In this round I calculated minimum direct gaps for 15 crystals of space group I4/mmm using FLEUR with LDA, and I list the values here. I did not relax the structures in this step. They come from an earlier relaxation with r2SCAN. The column of mean atomic mass is derived from the formula of each crystal rather than calculated.

| crystal | mean atomic mass (u) | minimum direct gap (eV) |
|---|---|---|
| CaO2 | 24.0 | 2.886 |
| Ca2SiO4 | 24.6 | 4.964 |
| Sc2AlN3 | 26.5 | 0.291 |
| Sr2SiO4 | 38.2 | 4.474 |
| Sc3InN4 | 38.2 | 0.611 |
| SrO2 | 39.9 | 2.697 |
| YSc2InN4 | 43.7 | 0.601 |
| BaMg2P2 | 49.6 | 1.207 |
| Ba2SiO4 | 52.4 | 3.151 |
| BaO2 | 56.4 | 2.050 |
| Ba2SnO4 | 65.3 | 3.051 |
| BaCu2S2 | 65.7 | 0.425 |
| Ba3In2O6 | 67.1 | 1.434 |
| BaMg2Sb2 | 85.9 | 0.667 |
| Bi2SeO2 | 105.8 | 1.309 |

- I find the largest minimum direct gap for Ca2SiO4, at 4.964 eV, and the smallest minimum direct gap for Sc2AlN3, at 0.291 eV.
- As far as these results go, there is no clear link between mean atomic mass and minimum direct gap.
- For the series Ca2SiO4 4.964 eV, Sr2SiO4 4.474 eV, Ba2SiO4 3.151 eV, in which a single element moves down its group, each step gives a smaller value of minimum direct gap.